Calculations with TASK in GPAW 26.7.0 give the band gaps of the 15 crystals that contain gallium listed in the table below. The crystal structures had been relaxed beforehand with another method, r2SCAN. Unlike the other columns, the mean atomic mass is not calculated but follows from the formula alone.

| crystal | mean atomic mass (u) | band gap (eV) |
|---|---|---|
| GaN (zinc blende) | 42 | 2.918 |
| AlGa2N3 (Immm) | 35 | 2.661 |
| Ga2Se3 (Cc) | 75 | 2.364 |
| Ga4AsP3 (P-43m) | 56 | 2.183 |
| GaN (rock salt) | 42 | 1.723 |
| Al4GaP4N (Imm2) | 32 | 1.359 |
| Ga4SbP3 (P-43m) | 62 | 1.323 |
| Ga3TlS4 (I422) | 68 | 1.196 |
| GaTl3S4 (I422) | 101 | 0.924 |
| Ga4BiP3 (P-43m) | 73 | 0.847 |
| GaB2As3 (P3m1) | 53 | 0.802 |
| GaAgHg2Se3S (Cm) | 106 | 0.760 |
| NaGa2CuTe4 (I-42m) | 92 | 0.604 |
| Ga2InSb3 (I-4m2) | 103 | 0.500 |
| GaAuHg2Se3S (Cm) | 117 | 0.497 |

- The largest band gap in the table belongs to GaN (zinc blende) (2.918 eV), the smallest to GaAuHg2Se3S (0.497 eV).
- As a broad tendency, the crystals with the larger band gap are those with the lower mean atomic mass, but the tendency admits exceptions.
- Compare Ga2Se3 with GaB2As3. The band gap is 2.364 eV for Ga2Se3 and 0.802 eV for GaB2As3, so that of Ga2Se3 is larger. Even so, the mean atomic mass of Ga2Se3, 75 u, is higher than that of GaB2As3, 53 u.
- The 4 crystals that contain nitrogen have a mean band gap of 2.165 eV, the others one of 1.091 eV.
- Along the series Ga4AsP3 2.183 eV, Ga4SbP3 1.323 eV, Ga4BiP3 0.847 eV, in which a single element moves down its group, the band gap goes down with every step.